## Calculated volume per atom and density of crystals that contain lanthanum

In the table, 16 crystals that contain lanthanum are listed together with their volume per atom and density, obtained from PET-OMAD-S calculations performed in UPET. No calculation is involved in the mean atomic mass, which is determined by the formula.

| crystal | volume per atom (Å³) | mean atomic mass (u) | density (g/cm³) |
|---|---|---|---|
| KLaHf2O6 (Amm2) | 13.84 | 63 | 7.57 |
| La2Sc3N5 (Immm) | 13.65 | 48 | 5.87 |
| La4NiO8 (Cmmm) | 13.71 | 57 | 6.92 |
| LaLu2ScS6 (Pmn2_1) | 22.16 | 73 | 5.44 |
| LaPd3 (Cu3Au type) | 17.60 | 115 | 10.81 |
| LaAgO2 (R-3m) | 18.87 | 70 | 6.13 |
| LaAs (zinc blende) | 38.16 | 107 | 4.65 |
| LaGa2Pd (Cmmm) | 20.74 | 96 | 7.70 |
| LaGa2Ni (Cmmm) | 19.14 | 84 | 7.31 |
| LaCu2Si2 (I4/mmm) | 16.52 | 64 | 6.48 |
| La2YS3 (Immm) | 23.05 | 77 | 5.56 |
| La3SiI5 (P-1) | 39.08 | 120 | 5.10 |
| KLaTe2 (R-3m) | 37.72 | 108 | 4.77 |
| LaPdRuSn2 (I-4m2) | 21.82 | 117 | 8.89 |
| LaScSi2Ge2 (P2) | 20.15 | 64 | 5.29 |
| La2SnS2N2 (P-6m2) | 20.12 | 70 | 5.76 |

The smallest volume per atom was calculated for La2Sc3N5, 13.65 Å³, whereas La3SiI5 reaches the largest volume per atom in the set, 39.08 Å³. A broad positive relation between volume per atom and mean atomic mass is observed: a larger volume per atom mostly goes with a higher mean atomic mass. A counterexample is LaLu2ScS6, whose volume per atom (22.16 Å³) is larger than that of LaPd3 (17.60 Å³) but whose mean atomic mass (73 u) is lower than the value for LaPd3 (115 u). A mean volume per atom of 15.47 Å³ is obtained for the 3 crystals that contain oxygen, compared with 23.84 Å³ for the others.

The calculations do not establish that every crystal listed can be made. Some of them are purely hypothetical.